**Calculated ionisation energy, electron affinity and minimum direct gap across films with (110) faces that contain selenium**

This table gives the ionisation energy, electron affinity and minimum direct gap of 7 films with (110) faces that contain selenium. Every value was computed with PBEsol using GPAW. All crystal structures had been relaxed with PBE before these calculations.

```
crystal	crystal structure	film	ionisation energy (eV)	electron affinity (eV)	minimum direct gap (eV)
NaAgSe(110)	–	10 Å, Ag at the surface	5.56	5.08	0.52
MgSe(110)	rock salt	9.7 Å	4.91	4.32	0.59
Cd2TeSe(110)	–	9 Å, Se at the surface	5.52	4.46	1.06
Pb3SeS2(110)	I4/mmm	12.2 Å	4.48	3.38	1.11
InCuSe2(110)	I-42d	4.2 Å	5.35	4.15	1.21
Na2Se(110)	–	10 Å, Na at the surface	4.62	2.62	2.06
NaLiSe(110)	–	10 Å, Li at the surface	5.27	3.04	2.34
```

In general, a larger electron affinity goes with a smaller minimum direct gap in this table. For Cd2TeSe(110) (electron affinity 4.46 eV, minimum direct gap 1.06 eV) and MgSe(110) (electron affinity 4.32 eV, minimum direct gap 0.59 eV), the tendency fails: the larger electron affinity belongs to Cd2TeSe(110), yet its minimum direct gap is larger. Crystals that contain sodium, 3 in all, reach a mean minimum direct gap of 1.64 eV. The remaining ones come to 0.99 eV.